Below you'll find 6 crystals that contain barium with their effective electron mass, minimum direct gap and effective hole mass. These are calculated values. The method was PBE, run in Quantum ESPRESSO 7.5. The mean atomic mass is not a result of the calculations. It follows from the formula.

```
crystal,structure,electron mass (mₑ),minimum direct gap (eV),mean atomic mass (u),hole mass (mₑ)
BaMgC2O6,R-3m,0.97,4.19,28.17,1.90
BaAl2SnO6,R32,0.19,0.35,40.60,1.22
Ba2ZnS3,Pnma,0.59,2.06,72.70,0.70
Cs2BaPbCl6,P4/mmm,0.39,2.85,82.30,0.40
BaSrH4,P4/mmm,0.52,1.13,38.16,0.38
BaZn4Pb7S12,Pm,0.30,1.61,93.08,0.38
```

Crystals with a larger effective electron mass mostly have a larger minimum direct gap as well. It is a tendency, not a strict rule. Ba2ZnS3 is one case that doesn't fit. Its effective electron mass of 0.59 mₑ is larger than the 0.39 mₑ of Cs2BaPbCl6. Its minimum direct gap of 2.06 eV is smaller than the 2.85 eV of Cs2BaPbCl6.